We take 18 crystals of space group P-6m2 and compare their density of states near the Fermi level and Fermi velocity, calculated with LDA using GPAW. The atoms sit where a prior PBE relaxation put them. Unlike the other columns, the mean atomic mass is fixed by the formula rather than calculated.

| crystal | mean atomic mass (u) | DOS within 0.2 eV of the Fermi level (states/eV per atom) | mean Fermi velocity (×10⁵ m/s) |
|---|---|---|---|
| AlPb3 | 162.1 | 0.586 | 9.3 |
| AgAu2Sn | 155.1 | 0.308 | 11.3 |
| InAgAu2 | 154.2 | 0.260 | 10.4 |
| AgAu2Pd | 152.1 | 0.400 | 8.1 |
| GaAgAu2 | 142.9 | 0.234 | 10.6 |
| TaPbSe2 | 136.5 | 0.428 | 5.1 |
| InAg3 | 109.6 | 0.271 | 11.2 |
| TaWN2 | 98.2 | 0.416 | 5.6 |
| HfTaC2 | 95.9 | 0.288 | 6.0 |
| AlIn3 | 92.9 | 0.450 | 10.9 |
| Cu2TeSe | 83.4 | 0.565 | 6.2 |
| TaRuN2 | 77.5 | 0.911 | 2.6 |
| SrAlGe | 62.4 | 0.431 | 5.9 |
| Co2NiCu | 60.0 | 0.991 | 3.0 |
| NbMoN2 | 54.2 | 0.459 | 3.9 |
| AlCo2Cu | 52.1 | 1.315 | 2.0 |
| VMoN2 | 43.7 | 0.409 | 3.6 |
| TiMoN2 | 43.0 | 0.610 | 2.6 |

Crystals with a higher density of states near the Fermi level tend to have a lower Fermi velocity, though not in every case. Take AlPb3 and VMoN2: the density of states near the Fermi level is higher for AlPb3 (0.586 states/eV per atom against 0.409 states/eV per atom), but the Fermi velocity is higher (9.3 ×10⁵ m/s against 3.6 ×10⁵ m/s). AlIn3 and HfTaC2 break the trend too: AlIn3 has the higher density of states near the Fermi level, 0.450 states/eV per atom against 0.288 states/eV per atom, yet its Fermi velocity is higher, 10.9 ×10⁵ m/s against 6.0 ×10⁵ m/s.